# Crystals of three elements: formation energy and density

For 13 crystals of three elements, the formation energy and density were calculated with revTPSS, using VASP, and are given in the following table.

\begin{tabular}{lrrr}
\hline
crystal & structure & formation energy (eV/atom) & density (g/cm³) \\
\hline
HfMoN2 & P4/mmm & -1.00 & 11.61 \\
HfPbO3 & P4mm & -2.60 & 10.19 \\
ScCdAg2 & Heusler & -0.26 & 8.38 \\
Pb3Te2S & P-3m1 & -0.44 & 8.05 \\
SnPb4Se5 & I4/mmm & -0.56 & 7.80 \\
YIn3N4 & Cmmm & -0.31 & 7.67 \\
Ti2PI & P-6m2 & -0.70 & 5.76 \\
Cd2TeSe & P3m1 & -0.44 & 5.58 \\
Ca3PbO & Pm-3m & -1.60 & 4.98 \\
B2AsN & P-4m2 & 0.11 & 4.81 \\
Si3SnC4 & P3m1 & 0.03 & 4.45 \\
SrCaO2 & P4/nmm & -2.86 & 4.21 \\
Mg3SeO2 & P-3m1 & -2.00 & 3.95 \\
\hline
\end{tabular}

The formation energy ranges from -2.86 eV/atom for SrCaO2 to 0.11 eV/atom for B2AsN. The formation energy gives no reliable indication of the density in this set.